## A comparison of minimum direct gaps across crystals that contain magnesium

The following table lists 9 crystals that contain magnesium together with their minimum direct gaps, values that were obtained from LDA calculations carried out in GPAW. The geometries were not relaxed anew here, but taken from an earlier relaxation with r2SCAN. Unlike the other columns, the mean atomic mass is not calculated but simply follows from the formula of each crystal.

```
crystal             mean atomic mass (u)  minimum direct gap (eV)
MgZrTiO5 (Amm2)                     30.4                    3.160
MgZnCd2S4 (P3m1)                    55.3                    1.274
MgSO4 (Cmcm)                        20.1                    5.838
Mg2HfGeO6 (Cc)                      39.6                    3.217
Mg3ZnTe4 (Cmmm)                     81.1                    0.416
MgCdS2 (P-4m2)                      50.2                    1.824
Li2MgGeSe4 (I-42m)                  53.3                    1.561
Li2MgC2O6 (R-3)                     14.4                    5.154
Mg3HgSe2S2 (Pmm2)                   61.9                    1.265
```

The mean atomic mass and the minimum direct gap tend to run in opposite directions here: a higher mean atomic mass usually goes together with a smaller minimum direct gap. An exception can be seen in MgSO4 compared with Li2MgC2O6, since MgSO4 has a higher mean atomic mass (20.1 u as opposed to 14.4 u) but a larger minimum direct gap (5.838 eV as opposed to 5.154 eV). The 4 crystals that contain oxygen have a mean minimum direct gap of 4.342 eV, while the remaining ones have a mean of 1.268 eV. Within this set, MgSO4 has the largest minimum direct gap, at 5.838 eV, whereas Mg3ZnTe4 has the smallest minimum direct gap, at 0.416 eV.

The calculations do not indicate whether every crystal listed here can be made, and some of them are so far known only on paper.